I ran PBE calculations in VASP for 18 gallium-doped crystals and collected their change in volume per atom and density of states near the Fermi level in the table below.

```
crystal	crystal structure	defect	change in volume (%)	DOS within 0.4 eV of the Fermi level (states/eV per atom)
SrAl2Si2	P-3m1	Ga-doped, cell of 30 atoms	-0.004	0.15
CdSnBiP	R3m	Ga-doped, cell of 28 atoms	-1.743	0.15
W3Si5Ge	Imm2	Ga-doped, cell of 27 atoms	0.704	0.19
WMoSi3Ge	P4mm	Ga-doped, cell of 24 atoms	0.018	0.20
Al2Cu2Ag	R3m	Ga-doped, cell of 35 atoms	0.180	0.32
Al3Ru2	I4/mmm	Ga-doped, cell of 25 atoms	0.149	0.32
ZrAl3	I4/mmm	Ga-doped, cell of 36 atoms	-0.090	0.36
NbSnS2	P6_3/mmc	Ga-doped, cell of 32 atoms	-0.509	0.36
NbSiC2	P6_3mc	Ga-doped, cell of 32 atoms	1.167	0.37
PdSi	P2_13	Ga-doped, cell of 32 atoms	0.034	0.38
LiCd	WC type	Ga-doped, cell of 36 atoms	-1.040	0.39
HfIrSi2	Pmn2_1	Ga-doped, cell of 32 atoms	0.404	0.39
FeCoSi4	R-3m	Ga-doped, cell of 24 atoms	3.097	0.42
PdPb2	I4/mcm	Ga-doped, cell of 24 atoms	-1.543	0.50
VSiC2	P3m1	Ga-doped, cell of 36 atoms	1.077	0.51
LuAg	CsCl type	Ga-doped, cell of 32 atoms	-0.123	0.61
Ti6Sn2B	P-62m	Ga-doped, cell of 27 atoms	-1.540	0.87
BeCo	CsCl type	Ga-doped, cell of 32 atoms	2.685	0.89
```

In this set, knowing the change in volume per atom of a crystal tells me little about its density of states near the Fermi level. Ga-doped PdPb2 and Ga-doped Ti6Sn2B have nearly the same change in volume per atom (-1.543 % and -1.540 %) but clearly different densities of states near the Fermi level: 0.50 states/eV per atom and 0.87 states/eV per atom.